We calculated the ionisation energy, minimum direct gap and electron affinity of 12 films that contain gallium with vdW-DF-cx in SIESTA and list the results below. The calculations rest on structures relaxed earlier with PBE.

| crystal | crystal structure | film | ionisation energy (eV) | minimum direct gap (eV) | electron affinity (eV) |
|---|---|---|---|---|---|
| GaInN2(11-20) | R3m | 8.5 Å | 5.2 | 0.619 | 4.58 |
| Ga2InAs3(11-20) | P3m1 | 6.3 Å | 5.0 | 0.795 | 4.52 |
| Ga3InN4(10-10) | – | 11 Å, In at the surface | 4.7 | 0.427 | 4.30 |
| GaIn3Sb4(010) | Cm | 6.9 Å | 4.6 | 0.516 | 4.26 |
| Ga2SbAs(010) | Pmc2_1 | 14.6 Å | 4.4 | 0.243 | 4.16 |
| GaN(10-10) | – | 11 Å, Ga at the surface | 5.6 | 1.557 | 4.15 |
| Ga3AsP2(11-20) | P3m1 | 7.9 Å | 5.1 | 1.575 | 3.94 |
| AlGa2SbAs2(100) | I-4m2 | 8.4 Å | 4.7 | 0.871 | 3.86 |
| Ga3AlN4(10-10) | – | 11 Å, Al at the surface | 5.4 | 1.711 | 3.82 |
| GaInSb2(11-20) | P3m1 | 4.5 Å | 5.0 | 1.397 | 3.58 |
| Al3Ga2N5(11-20) | – | 8 Å, Ga at the surface | 5.9 | 2.358 | 3.58 |
| ScGa3N4(10-10) | – | 11 Å, Sc at the surface | 3.1 | 1.483 | 1.66 |

Crystals with a larger electron affinity tend to have a smaller minimum direct gap. GaInN2(11-20) is an exception: its electron affinity is larger than that of Ga2SbAs(010) (4.58 eV against 4.16 eV), yet its minimum direct gap is larger (0.619 eV against 0.243 eV). With an electron affinity of 4.16 eV, Ga2SbAs(010) nearly matches GaN(10-10) at 4.15 eV, yet the minimum direct gap differs markedly, 0.243 eV against 1.557 eV.